Table of surface energy and density of states near the Fermi level for films with (10-10) faces that contain oxygen

We calculated the surface energy and density of states near the Fermi level of 6 films with (10-10) faces that contain oxygen with PBE, using VASP. The results are listed below.

```
crystal,crystal structure,film,surface energy (J/m²),DOS within 0.2 eV of the Fermi level (states/eV per atom)
Ti2O(10-10),CdI2 type,5.2 Å,2.50,1.71
CoPdO2(10-10),R-3m,4.1 Å,1.43,1.00
Hf2CO(10-10),R-3m,3.8 Å,2.19,0.47
HfTa2O6(10-10),P-3m1,9.4 Å,0.64,0.43
TiO(10-10),P-62m,16.0 Å,1.89,0.46
Nb2CO(10-10),R-3m,3.7 Å,1.87,0.45
```

Compared pair by pair, the crystal whose density of states near the Fermi level is higher usually has the higher surface energy too. The tendency does not hold for CoPdO2(10-10) and TiO(10-10). Although CoPdO2(10-10) has a higher density of states near the Fermi level (1.00 states/eV per atom against 0.46 states/eV per atom), its surface energy of 1.43 J/m² is lower than the 1.89 J/m² of TiO(10-10). The density of states near the Fermi level is highest for Ti2O(10-10), at 1.71 states/eV per atom, and lowest for HfTa2O6(10-10), at 0.43 states/eV per atom.